CP2K 2026.2 calculations with PBE+D3(BJ) supplied the Debye temperature, Young's modulus, volume per atom and elastic constant C12 of the 8 crystals that contain lead tabulated below.

<table>
<tr><th>crystal</th><th>elastic Debye temperature (K)</th><th>Young's modulus (GPa)</th><th>volume per atom (Å³)</th><th>C12 (GPa)</th></tr>
<tr><td>CsPbI3 (cubic perovskite)</td><td>117.66</td><td>21.02</td><td>50.943</td><td>5.04</td></tr>
<tr><td>CsPbCl3 (cubic perovskite)</td><td>161.61</td><td>27.44</td><td>36.394</td><td>7.57</td></tr>
<tr><td>CsPbF3 (cubic perovskite)</td><td>207.13</td><td>46.70</td><td>23.458</td><td>18.30</td></tr>
<tr><td>Ba3PbO (Pm-3m)</td><td>212.13</td><td>65.39</td><td>33.831</td><td>20.13</td></tr>
<tr><td>Sr3PbO (Pm-3m)</td><td>270.79</td><td>85.01</td><td>27.831</td><td>21.10</td></tr>
<tr><td>Ca3PbO (Pm-3m)</td><td>356.45</td><td>110.83</td><td>22.679</td><td>26.20</td></tr>
<tr><td>LiPb (CsCl type)</td><td>154.02</td><td>36.06</td><td>21.648</td><td>29.50</td></tr>
<tr><td>GePb4C3 (P-43m)</td><td>236.46</td><td>88.57</td><td>22.405</td><td>43.61</td></tr>
</table>

The volume per atom ranges from 21.648 Å³ for LiPb to 50.943 Å³ for CsPbI3. In most cases, a crystal whose volume per atom is larger has a lower elastic constant C12. Compared with CsPbF3, Ba3PbO has a larger volume per atom, 33.831 Å³ against 23.458 Å³. Even so, its elastic constant C12 of 20.13 GPa is higher than that of CsPbF3, 18.30 GPa. With each step down the group, the volume per atom increases: Ca3PbO 22.679 Å³, Sr3PbO 27.831 Å³, Ba3PbO 33.831 Å³. Averaged over the 3 crystals that contain caesium, the volume per atom is 36.932 Å³, against 25.679 Å³ for the rest. Ca3PbO and GePb4C3 have nearly the same volume per atom, 22.679 Å³ and 22.405 Å³, but clearly different elastic constants C12, 26.20 GPa and 43.61 GPa.